# Computed density and volume per atom for crystals of space group R-3m

The table lists the density and volume per atom of 11 crystals of space group R-3m, calculated with PBE in VASP 6.6.1. The column with the mean atomic mass follows from the formula alone.

```
crystal  density (g/cm³)  volume per atom (Å³)  mean atomic mass (u)
NbAl2N3             4.36                 11.99                  31.5
Al3Se2              3.93                 20.19                  47.8
Mg2I                3.28                 29.59                  58.5
Cu2BrCl             5.47                 18.39                  60.6
Al3Te2              4.55                 24.52                  67.2
Mg2Te3O             3.98                 31.07                  74.6
Rb                  1.49                 95.38                  85.5
Bi2TeO4             9.04                 16.00                  87.1
MgW                 9.99                 17.29                 104.1
Hf3O2              13.43                 14.03                 113.5
SnBi2O              9.44                 24.29                 138.2
```

The density ranges from 1.49 g/cm³ for Rb to 13.43 g/cm³ for Hf3O2. The density and the mean atomic mass tend to rise together: a higher density usually comes with a higher mean atomic mass.

The tendency fails for NbAl2N3 and Rb. Although NbAl2N3 has the higher density, 4.36 g/cm³ against 1.49 g/cm³, its mean atomic mass of 31.5 u is lower than the 85.5 u of Rb. Because its volume per atom of 95.38 Å³ exceeds the 11.99 Å³ of NbAl2N3, Rb has the lower density, although its atoms are heavier on average.